# Table of minimum optical phonon frequency, elastic constant C11, maximum zone-centre phonon frequency without LO shift and mean nearest-neighbour distance for crystals that contain indium

Calculated minimum optical phonon frequency, elastic constant C11, maximum zone-centre phonon frequency without LO shift and mean nearest-neighbour distance are given below for 11 crystals that contain indium. All values were obtained with r2SCAN using VASP.

```
crystal                min. optical phonon at Γ (cm⁻¹)  C11 (GPa)  max. phonon at Γ, no LO shift (cm⁻¹)  mean nearest-neighbour distance (Å)
BaIn3 (Cu3Au type)                                  25         58                                   118                               3.5322
YIn3 (Cu3Au type)                                   91         97                                   164                               3.2648
InPd3 (Cu3Au type)                                 120        190                                   196                               2.8320
AlIn4Sb5 (I-4m2)                                    36         83                                   306                               2.7937
Al2InBi3 (P3m1)                                     28         72                                   291                               2.7884
InAlSb2 (P3m1)                                      40         88                                   309                               2.7190
InNiSn (half-Heusler)                              140        162                                   179                               2.6712
AlIn4As5 (I-4m2)                                    46        110                                   347                               2.5920
In3AsP2 (I-4m2)                                     58        115                                   321                               2.5767
In2O (Pn-3m)                                       −85         87                                   326                               2.1795
InBP2 (R3m)                                         97        135                                   731                               2.1275
```

- In terms of minimum optical phonon frequency, InNiSn comes top with 140 cm⁻¹ and In2O bottom with −85 cm⁻¹.
- As a rule, though not always, a higher elastic constant C11 comes with a higher minimum optical phonon frequency.
- In2O and Al2InBi3 run against this trend. The elastic constant C11 of In2O is higher (87 GPa versus 72 GPa), while its minimum optical phonon frequency is lower (−85 cm⁻¹ versus 28 cm⁻¹).
- Although the elastic constant C11 is nearly equal for InAlSb2 and In2O (88 GPa against 87 GPa), their minimum optical phonon frequency differs markedly: 40 cm⁻¹ against −85 cm⁻¹.

In this table of phonon frequencies, negative entries represent imaginary frequencies and point to an instability of the structure in its present form.